### Computed Poisson's ratio, shear modulus, longitudinal speed of sound and transverse speed of sound of crystals that contain zirconium

Calculated Poisson's ratio, shear modulus, longitudinal speed of sound and transverse speed of sound are given here for 12 crystals that contain zirconium. The method is PET-OMat-S, and the program is UPET.

| crystal | structure | Poisson's ratio | shear modulus (GPa) | longitudinal speed of sound (km/s) | transverse speed of sound (km/s) |
|---|---|---|---|---|---|
| Zr2HfC | P6_3/mmc | 0.2761 | 59.0 | 4.77 | 2.65 |
| ZrWC | P3m1 | 0.3068 | 89.8 | 5.42 | 2.86 |
| ZrHf5N6 | P-3m1 | 0.2713 | 134.8 | 5.84 | 3.27 |
| ZrWMoC2 | R3m | 0.2808 | 112.2 | 6.02 | 3.32 |
| BaZrFe2O6 | P4/mmm | 0.3350 | 54.5 | 6.05 | 3.01 |
| Zr3TaN4 | R-3m | 0.2975 | 120.9 | 6.82 | 3.66 |
| Zr2TiTaN4 | P4/mmm | 0.2922 | 128.6 | 7.12 | 3.86 |
| ZrN | rock salt | 0.2710 | 129.1 | 7.55 | 4.23 |
| Zr2TiCrN4 | P2/m | 0.2746 | 117.7 | 7.60 | 4.23 |
| ZrVN2 | Pmmn | 0.2732 | 130.4 | 7.83 | 4.37 |
| ZrTi2N3 | Cmcm | 0.2717 | 134.7 | 8.47 | 4.74 |
| ZrNbB4 | Immm | 0.1611 | 218.8 | 9.18 | 5.83 |

Crystals with a higher shear modulus mostly have a lower Poisson's ratio. The rule has exceptions. The tendency fails for Zr3TaN4 and Zr2HfC. The shear modulus is 120.9 GPa for Zr3TaN4 and 59.0 GPa for Zr2HfC. The Poisson's ratio is 0.2975 for Zr3TaN4 and 0.2761 for Zr2HfC, so that of Zr3TaN4 is higher. The tendency also fails for Zr2TiTaN4 and Zr2TiCrN4. Zr2TiTaN4 has the higher shear modulus, with 128.6 GPa compared with 117.7 GPa. Its Poisson's ratio of 0.2922 is nonetheless higher than the value of 0.2746 for Zr2TiCrN4.